The table lists minimum direct gap and Debye temperature for 7 crystals of four elements, calculated with PBEsol in the unnamed code.

```
crystal             minimum direct gap (eV)  elastic Debye temperature (K)
CdPb2SeS2 (P-3m1)                       0.7                            208
Zn3Hg3Se2S4 (P3m1)                      0.2                            213
AlIn2BP4 (Cm)                           0.2                            391
TiGeN2O (Cc)                            2.7                            438
LuInSi2O7 (C2)                          3.5                            483
ScAl2InN4 (I-4)                         2.8                            569
YScSi2O7 (C2)                           4.9                            596
```

Values of Debye temperature run from 208 K (CdPb2SeS2) up to 596 K (YScSi2O7). A higher Debye temperature mostly goes with a larger minimum direct gap. This does not hold for AlIn2BP4 and CdPb2SeS2. Although AlIn2BP4 has the higher Debye temperature (391 K against 208 K), its minimum direct gap of 0.2 eV is smaller than the 0.7 eV of CdPb2SeS2. Averaged over the 3 crystals that contain oxygen, the Debye temperature is 506 K. For the rest it is 345 K.